**Values of formation energy and mean nearest-neighbour distance for crystals of space group R3c**

Here you'll find 11 crystals of space group R3c. For each, the formation energy and mean nearest-neighbour distance were calculated with SevenNet-0 in SevenNet.

```
crystal,formation energy (eV/atom),mean nearest-neighbour distance (Å)
LiOsO3,-1.3554,1.9641
AlGaO3,-2.4472,1.9007
ZrZnO3,-2.5297,2.0392
NbCuO3,-1.8377,1.9710
TiInO3,-2.2283,2.0145
HfZnO3,-2.6721,2.0296
CsSnF3,-2.5027,2.3129
MgHfO3,-3.2249,2.0490
GaInSe3,-0.4137,2.4707
TiZnO3,-2.3985,1.9061
SnPbO3,-1.4383,2.1815
```

In this table, the mean nearest-neighbour distance and the formation energy don't seem to be related in any clear way. The series TiZnO3 −2.3985 eV/atom, ZrZnO3 −2.5297 eV/atom, HfZnO3 −2.6721 eV/atom swaps one element for the next one down its group, and each time the formation energy goes down.